The table below lists the volume per atom, net spin moment per atom and degree of spin polarisation near the Fermi level of 6 crystals of space group Fm-3m. I calculated all values with optB86b-vdW in VASP.

```
crystal,volume per atom (Å³),net moment per atom (μB),degree of spin polarisation (%)
Ba2RuSnO6,13.75,0.212,89
TiSnH6,13.52,0.221,84
Ba2TiRuO6,12.89,0.203,70
TiCu7,12.38,0.084,54
Ba2AlRuO6,12.31,0.287,43
Ba2RuBO6,11.34,0.231,14
```

In this table Ba2RuSnO6 has the largest volume per atom, 13.75 Å³, and Ba2RuBO6 the smallest, 11.34 Å³. Sorting the crystals by volume per atom gives exactly the same order as sorting them by degree of spin polarisation near the Fermi level, without exception. Calculations of this kind do not show whether all of these crystals can be made, and some exist only on paper.